Density of states near the Fermi level and distance to the site's neighbours calculated for point defects in crystals that contain nitrogen

The table below lists the density of states near the Fermi level and distance to the site's neighbours of 10 point defects in crystals that contain nitrogen, all calculated with r2SCAN in VASP.

```
crystal	crystal structure	defect	DOS within 0.4 eV of the Fermi level (states/eV per atom)	mean distance to neighbours (Å)
Nb2CN	P3m1	5.56% Ta	0.38	2.21
NbN	WC type	25% Ta	0.08	2.22
ScCu2N2Cl	P-6m2	Zr-doped, cell of 24 atoms	0.74	2.24
HfTiVN3	P-3m1	25% Zr	0.51	2.26
HfN	rock salt	Mn-doped, cell of 32 atoms	0.29	2.27
ZrN	rock salt	12.5% C	0.30	2.28
Ti2CN	R-3m	25% Se	0.35	2.38
Zr2Hf2CN3	P3m1	Bi-doped, cell of 32 atoms	0.25	2.45
Hf3CN2	P-3m1	5.56% Pb	0.24	2.49
La3InN	Pm-3m	12.5% C	0.49	2.59
```

At the upper end of the range of density of states near the Fermi level lies Zr-doped ScCu2N2Cl with 0.74 states/eV per atom, and at the lower end NbN with 25% Ta with 0.08 states/eV per atom. Within this set, the distance to the site's neighbours does not follow the density of states near the Fermi level in any obvious way.